# Maximum atomic spin moment and density of states near the Fermi level of crystals that contain platinum

Calculated maximum atomic spin moment and density of states near the Fermi level are given for 9 crystals that contain platinum. The calculations were done with r2SCAN in the unnamed code. A separate method, PBEsol, was used earlier to relax the structures.

| crystal | max. spin moment of an atom (μB) | DOS within 0.2 eV of the Fermi level (states/eV per atom) |
|---|---|---|
| MnFeNiPt (P4mm) | 3.67 | 0.57 |
| Fe6AgPt (P4/mmm) | 2.97 | 0.96 |
| GdInPt4 (F-43m) | 7.04 | 0.51 |
| MnFeNiPt (R3m) | 3.56 | 0.56 |
| CoPt (P4/mmm) | 2.17 | 0.74 |
| Fe4Pt (I4/mmm) | 3.08 | 0.66 |
| FeCo3Ni3Pt (P-4m2) | 2.99 | 0.77 |
| NiPt3 (C2/c) | 1.13 | 0.92 |
| Fe6AuPt (P4/mmm) | 2.98 | 0.95 |

In most cases, a larger maximum atomic spin moment goes with a lower density of states near the Fermi level. Exceptions may occur. Against this tendency, the density of states near the Fermi level of Fe6AgPt (0.96 states/eV per atom) is higher than that of NiPt3 (0.92 states/eV per atom), although Fe6AgPt has a larger maximum atomic spin moment (2.97 μB against 1.13 μB). The same kind of deviation is also seen when Fe6AuPt is compared with CoPt. A larger maximum atomic spin moment is computed for Fe6AuPt (2.98 μB against 2.17 μB). Even so, a higher density of states near the Fermi level is computed for Fe6AuPt (0.95 states/eV per atom) than for CoPt (0.74 states/eV per atom). Of all entries, the density of states near the Fermi level of Fe6AgPt is highest (0.96 states/eV per atom). That of GdInPt4 is lowest (0.51 states/eV per atom).